## Results for films with (010) faces that contain sulfur: electron affinity, surface energy and band gap

This brief records the electron affinity, surface energy and band gap calculated for 14 films with (010) faces that contain sulfur. All values came from PBE calculations run in Quantum ESPRESSO 7.5.

| crystal | crystal structure | film | electron affinity (eV) | surface energy (J/m²) | band gap (eV) |
|---|---|---|---|---|---|
| SnS(010) | Pnma | 10.1 Å | 4.172 | 0.38 | 0.939 |
| GeSnTeS(010) | Cm | 6.3 Å | 4.133 | 0.30 | 0.522 |
| Li2ScBiS4(010) | C2/m | 5.7 Å | 4.254 | 0.77 | 0.776 |
| Cd5HgS6(010) | Cm | 18.9 Å | 4.792 | 0.34 | 1.043 |
| Zn4TeSeS2(010) | Cm | 4.0 Å | 3.244 | 0.21 | 2.594 |
| Zn3Te2S(010) | Cm | 18.9 Å | 3.963 | 0.22 | 1.154 |
| Zn2CdSe2S(010) | Cm | 6.1 Å | 3.945 | 0.33 | 1.805 |
| BiSbTe2S(010) | C2/m | 8.4 Å | 4.056 | 0.19 | 0.913 |
| CuAgS(010) | Cmcm | 10.3 Å | 4.329 | 0.27 | 0.480 |
| CuAsS(010) | Pnma | 5.7 Å | 4.015 | 0.37 | 0.931 |
| GaInS3(010) | Cm | 3.8 Å | 3.940 | 0.27 | 2.255 |
| Ag2GeS3(010) | Cmc2_1 | 10.6 Å | 4.685 | 0.20 | 0.950 |
| Zn3HgS4(010) | Cm | 5.9 Å | 4.016 | 0.30 | 2.061 |
| Zn4SeS3(010) | Cm | 9.8 Å | 3.785 | 0.38 | 2.163 |

The electron affinity mostly fell as the band gap rose across the table. Against this, Cd5HgS6(010) had a larger band gap than GeSnTeS(010) (1.043 eV and 0.522 eV), while its electron affinity was larger (4.792 eV and 4.133 eV).